Table of electron affinity, minimum direct gap and mean nearest-neighbour distance: films that contain oxygen

The table lists electron affinity, minimum direct gap and mean nearest-neighbour distance for 17 films that contain oxygen. All values were calculated with PBEsol in the unnamed code.

| crystal | crystal structure | film | electron affinity (eV) | minimum direct gap (eV) | mean nearest-neighbour distance (Å) |
|---|---|---|---|---|---|
| NbBiO4(110) | Cmc2_1 | 11.3 Å | 3.706 | 2.824 | 1.9765 |
| YPO4(110) | I4_1/amd | 7.3 Å | 2.635 | 4.737 | 1.6708 |
| Cu2O(311) | Pn-3m | 6.4 Å | 4.226 | 0.629 | 1.8707 |
| ZnGeO3(001) | Pnma | 10.0 Å | 5.718 | 1.518 | 1.9046 |
| HfTiO4(010) | Pc | 4.9 Å | 4.343 | 3.419 | 1.8991 |
| CaLi2SiO4(100) | I-42m | 5.0 Å | 3.057 | 3.567 | 1.7742 |
| BSbO4(110) | I4_1/amd | 8.9 Å | 6.577 | 1.530 | 1.5895 |
| SbPO4(010) | P2_1/m | 18.2 Å | 3.177 | 3.729 | 1.6488 |
| Ca3CdO4(110) | P4/mmm | 4.8 Å | 2.233 | 2.189 | 2.2987 |
| AlGa2InO6(100) | – | 13 Å, Al at the surface | 4.639 | 1.970 | 1.8803 |
| SrCa4O5(010) | C2/m | 3.4 Å | 1.352 | 2.336 | 2.1486 |
| ZrSiO4(001) | I4_1/a | 10.5 Å | 3.327 | 4.199 | 1.7340 |
| LiSbO3(11-20) | R-3 | 7.8 Å | 5.192 | 2.128 | 1.9551 |
| In2O3(11-20) | R-3c | 5.5 Å | 5.637 | 0.905 | 2.0817 |
| HfO2(010) | Pnma | 6.6 Å | 3.140 | 4.832 | 2.0847 |
| ThTi2O6(010) | C2/m | 5.7 Å | 3.129 | 2.938 | 1.8866 |
| MgZn4O5(100) | I-4 | 3.6 Å | 4.898 | 1.581 | 1.8239 |

No clear link between electron affinity and mean nearest-neighbour distance appears here. The mean nearest-neighbour distance ranges from 1.5895 Å for BSbO4(110) to 2.2987 Å for Ca3CdO4(110).